**Point defects in crystals that contain antimony: maximum shift of a host atom, outward shift of the neighbours and defect formation energy**

The table lists maximum shift of a host atom, outward shift of the neighbours and defect formation energy for 7 point defects in crystals that contain antimony, calculated with PBEsol in the unnamed code.

\begin{tabular}{lrrrrr}
\hline
crystal & crystal structure & defect & max. shift of a host atom (Å) & mean outward shift of neighbours (Å) & defect formation energy (eV) \\
\hline
ThSbTe & P4/nmm & Th vacancy, cell of 23 atoms & 0.070 & -0.016 & 1.911 \\
Mo6SbS8 & R-3 & S vacancy (next to 4 Mo), cell of 29 atoms & 2.747 & 0.021 & 1.727 \\
NaSb & P2\_1/c & Na-on-Sb antisite (site 2 of 2), cell of 32 atoms & 0.536 & 0.146 & 1.100 \\
Ga3In2Sb5 & R3m & Ga-on-Sb antisite (site 1 of 5), cell of 30 atoms & 0.197 & -0.178 & 1.016 \\
PtSbAs & P2\_13 & Sb-on-As antisite, cell of 48 atoms & 0.121 & 0.091 & 0.263 \\
In4SbAs2P & P3m1 & As-on-Sb antisite, cell of 32 atoms & 0.172 & -0.125 & -0.388 \\
Al3Ga3SbAs5 & P3m1 & As-on-Sb antisite, cell of 48 atoms & 0.162 & -0.129 & -0.575 \\
\hline
\end{tabular}

Maximum shift of a host atom ranges from 0.070 Å for the Th vacancy in ThSbTe to 2.747 Å for the S vacancy in Mo6SbS8. In this table the maximum shift of a host atom and the defect formation energy show no clear relation.